This file covers 17 crystals that contain titanium. Their Fermi velocities are results of calculations with WC in Elk, not measured values. Structural relaxation was carried out separately, with r2SCAN, before the properties were computed. Unlike the other columns, the mean atomic mass is obtained from the formula alone.

```
crystal,structure,mean atomic mass (u),mean Fermi velocity (×10⁵ m/s)
TiH2,fluorite,16.63,1.91
Ti2CN,R-3m,30.44,5.93
TiSi,Cmmm,37.98,4.36
TiVSi2,Pmm2,38.74,4.45
TiMoSi2,Pmm2,50.00,5.12
Ti3Cu,Cu3Au type,51.79,1.60
Ti2AlMo,P4/mmm,54.67,3.51
Ti2NiMo,P4/mmm,62.59,2.92
Ti3Ag,Cu3Au type,62.87,1.60
Ti2CuMo,P4/mmm,63.81,3.20
TiTaN2,Imm2,64.21,2.46
Ti2GaMo,P4/mmm,65.35,3.59
TiTaSi2,Pmm2,71.25,6.09
TiWSi2,Pmm2,71.97,5.77
Ti3W,R-3m,81.86,2.79
Ti3Au,Cu3Au type,85.14,1.83
TiTaRhRu,P4mm,108.20,3.68
```

The Fermi velocity does not follow the mean atomic mass in any evident way within this set. Averaged over the 5 crystals that contain silicon, the Fermi velocity is 5.16 ×10⁵ m/s, while the remaining crystals average 2.92 ×10⁵ m/s.